### Crystals of space group P-3m1: bulk modulus and elastic constant C44

Values of bulk modulus and elastic constant C44 for 12 crystals of space group P-3m1 follow. They were calculated with MACE-MPA-0 in MACE.

```
crystal     bulk modulus (GPa)  C44 (GPa)
Zr2VN3                   235.3     117.64
MgCdSe2                   62.3      12.90
FeCoPd                   163.8      58.12
Ti2CrN3                  243.5     157.13
BaSr2Ti3O9               173.8     101.42
NbV2C3                   322.3     229.23
MgZn2P2                   76.5      22.95
Ba3Ta2SnO9               107.0      35.04
TaNb2C3                  348.7     222.45
Sc5AlN6                  206.2     143.21
Cu2Pt3                   156.7      28.96
Ti3SbO2                  181.5       8.04
```

Elastic constant C44 and bulk modulus tend to rise together. Compared with Ti3SbO2, Ba3Ta2SnO9 has the higher elastic constant C44 (35.04 GPa against 8.04 GPa), yet its bulk modulus of 107.0 GPa is lower than the 181.5 GPa of Ti3SbO2. At 348.7 GPa, the bulk modulus of TaNb2C3 is the highest bulk modulus in the table. At 62.3 GPa, that of MgCdSe2 is the lowest bulk modulus.